This table covers 8 crystals that contain vanadium. Their shear modulus, Poisson's ratio and Debye temperature were calculated in UPET at the PET-OMat-S level.

\begin{tabular}{lrrr}
\hline
crystal & shear modulus (GPa) & Poisson's ratio & elastic Debye temperature (K) \\
\hline
NbVC2 (Fd-3m) & 172 & 0.244 & 764.0 \\
HfV7N8 (P2/m) & 130 & 0.292 & 669.9 \\
VRu3 (Cu3Au type) & 121 & 0.297 & 467.3 \\
VIrSi (half-Heusler) & 73 & 0.318 & 368.3 \\
Ta4V6GaSi (P-3m1) & 70 & 0.330 & 352.0 \\
YVAl6 (I4mm) & 59 & 0.226 & 514.5 \\
HfTiV2Mo8 (Pmm2) & 47 & 0.386 & 299.0 \\
TiVGe2 (Immm) & 40 & 0.358 & 333.0 \\
\hline
\end{tabular}

In this set, the Poisson's ratio is highest for HfTiV2Mo8 (0.386) and lowest for YVAl6 (0.226). As the Debye temperature rises, the Poisson's ratio mostly drops, though not in every case. Compare NbVC2 and YVAl6: NbVC2 has the higher Debye temperature, 764.0 K against 514.5 K, yet its Poisson's ratio of 0.244 is higher than the 0.226 found for YVAl6.